Data for crystals that contain zirconium: volume per atom and density

The table below lists the volume per atom and density of 14 crystals that contain zirconium, as I calculated them with PET-OMat-S in UPET. Unlike the other columns, the mean atomic mass comes from the formula, not from the calculations.

| crystal | volume per atom (Å³) | mean atomic mass (u) | density (g/cm³) |
|---|---|---|---|
| Sr2ZrSnO6 (P4/mmm) | 14.233 | 48.1 | 5.614 |
| Zr2TaWN2 (P4mm) | 14.709 | 95.9 | 10.823 |
| Zr3O (R-3c) | 18.026 | 72.4 | 6.671 |
| Zr3SnO8 (Amm2) | 11.707 | 43.4 | 6.151 |
| ZrTiSi2Ge2 (C2) | 16.455 | 56.8 | 5.727 |
| Zr5Ta3Si8 (Pmm2) | 17.533 | 76.5 | 7.243 |
| ZrHf2SiO8 (I-4m2) | 12.243 | 50.4 | 6.830 |
| ZrNb3Si4 (Pmmm) | 16.547 | 60.3 | 6.050 |
| ZrHf2Ti2O10 (R3m) | 10.374 | 46.9 | 7.512 |
| Zr2TaNbO8 (P-4m2) | 11.187 | 48.7 | 7.228 |
| Ba2ZrTiO6 (Cmcm) | 14.121 | 51.0 | 5.994 |
| CaZrSi2Sn2 (Imm2) | 23.780 | 70.8 | 4.945 |
| Zr2Ti2CrN5 (Immm) | 10.652 | 40.0 | 6.239 |
| YbZrWO6 (P4mm) | 14.174 | 60.5 | 7.083 |

Of the crystals listed, CaZrSi2Sn2 has the largest volume per atom (23.780 Å³) and ZrHf2Ti2O10 the smallest volume per atom (10.374 Å³). As a rule, the volume per atom and the mean atomic mass rise together in this table, though not in every case. One deviation concerns CaZrSi2Sn2 and Zr2TaWN2: with 23.780 Å³ against 14.709 Å³, CaZrSi2Sn2 has the larger volume per atom, yet its mean atomic mass, 70.8 u, is lower than the 95.9 u of Zr2TaWN2. Compared with ZrHf2SiO8, Sr2ZrSnO6 is also out of line. Its volume per atom is larger (14.233 Å³ against 12.243 Å³), whereas its mean atomic mass is lower (48.1 u against 50.4 u).